Young's modulus, elastic constant C12 and longitudinal speed of sound of crystals of two elements

Below are Young's modulus, elastic constant C12 and longitudinal speed of sound of 9 crystals of two elements. All values were calculated in UPET 0.3.1 with PET-OMAD-S.

\begin{tabular}{lrrr}
\hline
crystal & Young's modulus (GPa) & C12 (GPa) & longitudinal speed of sound (km/s) \\
\hline
ZrO2 (P4\_2/nmc) & 210.50 & 207 & 6.865 \\
W3Si4 (I4/mmm) & 374.85 & 165 & 6.101 \\
AlPd (CsCl type) & 143.51 & 135 & 5.344 \\
NaCl (rock salt) & 38.25 & 11 & 4.558 \\
Ga13Ge2 (R-3m) & 48.02 & 45 & 3.666 \\
PtGe2 (fluorite) & 29.65 & 118 & 3.645 \\
Ge5Sn7 (P3m1) & 52.53 & 32 & 3.599 \\
AgTe3 (Im-3m) & 54.79 & 29 & 3.386 \\
BaPb2 (CdI2 type) & 35.62 & 23 & 2.387 \\
\hline
\end{tabular}

Crystals with a higher elastic constant C12 mostly have a higher Young's modulus. PtGe2 is an exception: its elastic constant C12 is higher than that of AgTe3 (118 GPa against 29 GPa), yet its Young's modulus is lower (29.65 GPa against 54.79 GPa). The Young's modulus ranges from 29.65 GPa for PtGe2 to 374.85 GPa for W3Si4.